Below are 7 crystals of space group P4/mmm. We calculated their Young's modulus and Poisson's ratio with PBE+D3, using CP2K 2026.2. The mean atomic mass is not a calculated result. It follows from the formula.

| crystal | Young's modulus (GPa) | mean atomic mass (u) | Poisson's ratio |
|---|---|---|---|
| GaAlN2 | 440 | 31 | 0.20 |
| MgCdO2 | 172 | 42 | 0.28 |
| SrLi4Se2I2 | 30 | 59 | 0.30 |
| CaLi4Se2I2 | 31 | 53 | 0.30 |
| Li4PbSe2I2 | 30 | 72 | 0.31 |
| GaAlAs2 | 61 | 62 | 0.37 |
| Te | 29 | 128 | 0.41 |

Crystals with a higher Poisson's ratio tend to have a higher mean atomic mass as well. The trend is not strict. For GaAlAs2 the Poisson's ratio is 0.37, for Li4PbSe2I2 it is 0.31. So GaAlAs2 has the higher Poisson's ratio. But the mean atomic mass of GaAlAs2 (62 u) is lower than that of Li4PbSe2I2 (72 u). Of all crystals in the table, Te has the highest Poisson's ratio (0.41). GaAlN2 has the lowest Poisson's ratio (0.20).